### Calculated mean nearest-neighbour distance, band gap, layer spacing and energy above the bulk for sheets that contain bromine

PBE+D3(BJ) calculations in GPAW 26.7.0 gave the mean nearest-neighbour distance, band gap, layer spacing and energy above the bulk listed here for 17 sheets that contain bromine.

```
crystal         form  mean nearest-neighbour distance (Å)  band gap (eV)  layer spacing (Å)  energy above the bulk (J/m²)
PtAsBr      2 layers                                2.549           0.56              6.019                         0.473
Sb4AsTe4Br  2 layers                                2.906           0.32             10.016                         0.439
MoPBr       4 layers                                2.494           0.00              6.172                         1.113
Ta3Br8      2 layers                                2.627           0.00              6.560                         0.347
CdBr2       2 layers                                2.795           3.06              6.344                         0.208
YBr3        3 layers                                2.794           3.75              6.398                         0.180
ZrTiAs2Br2  2 layers                                2.587           0.00              6.189                         0.489
PtPBr       2 layers                                2.483           0.81              6.040                         0.403
TiPBr       2 layers                                2.479           0.00              7.658                         0.352
CuBrCl      5 layers                                2.332           0.00              5.736                         0.273
MgGeBr6     2 layers                                2.534           1.49              6.200                         0.205
ScNbP2Br2   2 layers                                2.509           0.91              5.831                         0.434
TiPbBr6     2 layers                                2.585           1.44              5.927                         0.213
MgCdBr2Cl2  2 layers                                2.599           3.50              6.160                         0.200
NaBiAsBr    2 layers                                2.754           0.00              7.637                         1.387
WAsBr       2 layers                                2.595           0.00              6.267                         0.683
Cd2AsBr     2 layers                                2.640           0.00              7.131                         0.295
```

- Of the crystals listed, NaBiAsBr had the highest energy above the bulk, 1.387 J/m², and YBr3 the lowest energy above the bulk, 0.180 J/m².
- A tendency showed between energy above the bulk and band gap: as one rose, the other mostly fell.
- PtAsBr and CuBrCl did not fit the tendency. PtAsBr had the higher energy above the bulk, 0.473 J/m² against 0.273 J/m², and still the larger band gap, 0.56 eV against 0.00 eV.
- Although CdBr2 and MgGeBr6 were close in energy above the bulk (0.208 J/m², 0.205 J/m²), their band gap was not: 3.06 eV for CdBr2, 1.49 eV for MgGeBr6.